### Calculated surface energy and minimum direct gap of films with (010) faces

The surface energy and minimum direct gap in this table belong to 10 films with (010) faces and result from calculations with r2SCAN+rVV10 in the unnamed plane-wave code.

<table>
<tr><th>crystal</th><th>crystal structure</th><th>film</th><th>surface energy (J/m²)</th><th>minimum direct gap (eV)</th></tr>
<tr><td>ScAlN2(010)</td><td>Pna2_1</td><td>6.8 Å</td><td>2.07</td><td>2.89</td></tr>
<tr><td>CoP2(010)</td><td>P2_1/c</td><td>5.5 Å</td><td>1.91</td><td>0.66</td></tr>
<tr><td>NbAlO4(010)</td><td>Pbcn</td><td>16.9 Å</td><td>1.49</td><td>3.16</td></tr>
<tr><td>AlGa3PN3(010)</td><td>Cm</td><td>5.0 Å</td><td>1.35</td><td>1.68</td></tr>
<tr><td>PbO2(010)</td><td>Pbcn</td><td>14.8 Å</td><td>1.26</td><td>0.51</td></tr>
<tr><td>Mg2ZnO3(010)</td><td>Immm</td><td>4.3 Å</td><td>1.17</td><td>2.89</td></tr>
<tr><td>HgP4(010)</td><td>P2_1/c</td><td>10.4 Å</td><td>0.85</td><td>0.69</td></tr>
<tr><td>TaVO5(010)</td><td>P2_1/m</td><td>5.6 Å</td><td>0.75</td><td>2.62</td></tr>
<tr><td>NbVO5(010)</td><td>Cm</td><td>7.4 Å</td><td>0.64</td><td>2.38</td></tr>
<tr><td>KCSN(010)</td><td>Pbcm</td><td>9.9 Å</td><td>0.30</td><td>4.71</td></tr>
</table>

In this table the surface energy does not follow the minimum direct gap in any clear way. Split the table into the 3 crystals that contain aluminium and the rest. The mean surface energy is 1.64 J/m² in the first group and 0.98 J/m² in the second.